Volume per atom, lattice parameter c and formation energy across crystals of space group P2_1/c

Below are volume per atom, lattice parameter c and formation energy of 7 crystals of space group P2_1/c. None of the values is measured. They were computed in CP2K with PBE+D3(BJ).

| crystal | volume per atom (Å³) | c (Å) | formation energy (eV/atom) |
|---|---|---|---|
| Ca2SiO4 | 13.559 | 9.14 | −3.132 |
| Ca2GeO4 | 14.416 | 9.27 | −2.576 |
| K2Zn2O3 | 15.159 | 6.37 | −1.434 |
| K2Cd2O3 | 18.545 | 6.85 | −1.198 |
| P2S3 | 21.759 | 8.06 | −0.145 |
| P2Se3 | 24.743 | 8.10 | 0.098 |
| P2Te3 | 28.690 | 6.85 | 0.211 |

P2Te3 has the highest formation energy in the table: 0.211 eV/atom. Ca2SiO4 has the lowest: −3.132 eV/atom. Ranking by formation energy gives the ranking by volume per atom without a single change. Take P2S3 −0.145 eV/atom, P2Se3 0.098 eV/atom, P2Te3 0.211 eV/atom. Only one element differs, each a row further down the same group. The formation energy grows at every step.